We calculated the change in volume per atom and distance to the site's neighbours of 9 point defects in crystals that contain tantalum with PBE as implemented in GPAW, and the values are collected in the table.

```
crystal    crystal structure                                                                 defect  change in volume (%)  mean distance to neighbours (Å)
TaVC2                   R-3m                                                               14.3% Hf                   0.8                             2.24
TaAgS3                  Cmcm                                                                5.56% P                  −0.4                             2.49
Ta2VN3                   P-6                      25% Nb, −2.25% biaxial strain in the (0001) plane                  −0.2                             2.12
TaSiC2                   R3m                                             Al-doped, cell of 28 atoms                   1.0                             2.07
TaNb3P4                   Cm                                              W-doped, cell of 24 atoms                  −0.9                             2.51
TaB2                  P6/mmm  Zr-doped, +0.75% biaxial strain in the (0001) plane, cell of 24 atoms                   0.7                             2.47
TaNb2P3                   C2                                                               8.33% Mo                  −0.5                             2.51
TaNb5N6                 Pmm2                                                                 10% Hf                   0.8                             2.27
Li2TaNbS6             Pmc2_1                                             Hf-doped, cell of 40 atoms                   0.1                             2.54
```

In most cases, a larger change in volume per atom was accompanied by a smaller distance to the site's neighbours. Compared with Ta2VN3 with 25% Nb, Zr-doped TaB2 had a larger change in volume per atom (0.7 % against −0.2 %) but a larger distance to the site's neighbours (2.47 Å against 2.12 Å), contrary to the trend. For the 4 crystals that contain niobium, the distance to the site's neighbours averaged 2.46 Å. The other crystals averaged 2.28 Å.